**Crystals of space group Cc: formation energy, density and band gap**

The formation energy, density and band gap shown for these 9 crystals of space group Cc come from PBEsol calculations run in GPAW 26.7.0. Mean atomic masses come from the chemical formulas, not from the calculations.

```
crystal      formation energy (eV/atom)  mean atomic mass (u)  density (g/cm³)  band gap (eV)
AlGa2Sb3                          −0.13                 88.62             5.12          0.533
Al2Te3                            −0.37                 87.35             4.66          1.232
Cu2SnS3                           −0.38                 57.00             4.82          0.000
Al3AsP2                           −0.53                 36.30             2.83          1.378
Li3TaTe2Se2                       −0.78                 76.86             3.96          1.979
TaNb3P4                           −1.09                 72.95             7.79          0.000
GeCO4                             −1.30                 24.77             3.72          4.059
SiCO4                             −1.84                 17.35             2.76          6.662
SiO2                              −2.77                 20.03             2.17          5.636
```

As a rule, the density is lower where the band gap is larger, with some exceptions. One exception is AlGa2Sb3. It has a larger band gap than Cu2SnS3, 0.533 eV against 0.000 eV, but a higher density, 5.12 g/cm³ against 4.82 g/cm³.